Using PBEsol in the unnamed code, I worked out the basal-plane Drude plasma energy, elastic constant C11 and elastic constant C12 for 9 crystals of space group P4/mmm, and these calculated values make up the table below.

```
crystal	basal-plane Drude plasma energy (eV)	C11 (GPa)	C12 (GPa)
HfNbCN	7.46	564.01	233
HfTiB2	6.88	291.82	186
TiCu	6.81	141.45	139
Ti2Ru3W	5.27	450.31	147
Zr2Hf2O	4.85	213.86	110
AlCo2Mo	4.83	447.51	109
TiNb2Al	4.36	174.07	158
Y2Sc2O	3.45	107.41	39
Ti3Al2W	3.17	204.51	127
```

Broadly speaking, the basal-plane Drude plasma energy and the elastic constant C12 rise together, though there are some exceptions. TiCu and TiNb2Al are a case where the tendency fails, since TiCu has the higher basal-plane Drude plasma energy (6.81 eV compared with 4.36 eV) but an elastic constant C12 that is lower (139 GPa compared with 158 GPa).

HfNbCN comes out with the highest basal-plane Drude plasma energy in the table, 7.46 eV, whilst Ti3Al2W has the lowest basal-plane Drude plasma energy, 3.17 eV. The mean basal-plane Drude plasma energy is 6.40 eV for the 3 crystals that contain hafnium and 4.65 eV for all the others.